Calculated values of formation energy and mean nearest-neighbour distance for crystals that contain aluminium

The table below lists the formation energy and mean nearest-neighbour distance of 9 crystals that contain aluminium, as they were calculated with PET-OMat-S in UPET.

```
crystal,formation energy (eV/atom),mean nearest-neighbour distance (Å)
SrMg2Al2 (Cm),-0.089,2.893
AlIn4Sb4As (P1),-0.145,2.698
AlGa7Ag4 (Amm2),0.013,2.684
AlFeNi3Pd3 (P-4m2),-0.267,2.602
AlCuRu2 (Heusler),-0.070,2.585
Al3Co2Rh (P4/mmm),-0.755,2.501
Al2Ga3As5 (R3m),-0.391,2.486
Y2AlN3 (C2/m),-1.328,2.189
ScAl3In2N6 (Cm),-0.925,1.980
```

Where the formation energy was higher, the mean nearest-neighbour distance was mostly larger too. One exception was AlGa7Ag4: its formation energy was higher than that of SrMg2Al2 (0.013 eV/atom against -0.089 eV/atom), yet its mean nearest-neighbour distance, 2.684 Å, was smaller than the 2.893 Å of SrMg2Al2. The formation energy ranged from -1.328 eV/atom for Y2AlN3 to 0.013 eV/atom for AlGa7Ag4.

These calculations said nothing about whether all the crystals could actually be made, and several existed only on paper.